For 7 crystals of two elements, the densities come from calculations with PBE+D3(BJ) in VASP. The table collects them. The calculations do not give the mean atomic mass. It is derived from the formula of each crystal.

| crystal | mean atomic mass (u) | density (g/cm³) |
|---|---|---|
| CuS2 (Pa-3) | 43 | 4.512 |
| CuI (R3m) | 95 | 5.940 |
| BiSe (wurtzite) | 144 | 7.953 |
| Y2Se3 (R-3m) | 83 | 5.009 |
| SnSe2 (P6_3mc) | 92 | 6.000 |
| SiC3 (P-6m2) | 16 | 2.164 |
| W2Se (P4/nmm) | 149 | 14.355 |

The density is highest for W2Se (14.355 g/cm³) and lowest for SiC3 (2.164 g/cm³). In general, a higher density goes with a higher mean atomic mass. An exception to the trend: SnSe2 has a higher density than CuI (6.000 g/cm³ against 5.940 g/cm³), but a lower mean atomic mass (92 u against 95 u). Of the crystals in the table, 4 contain selenium. They average 8.329 g/cm³ in density. The remaining crystals average 4.205 g/cm³.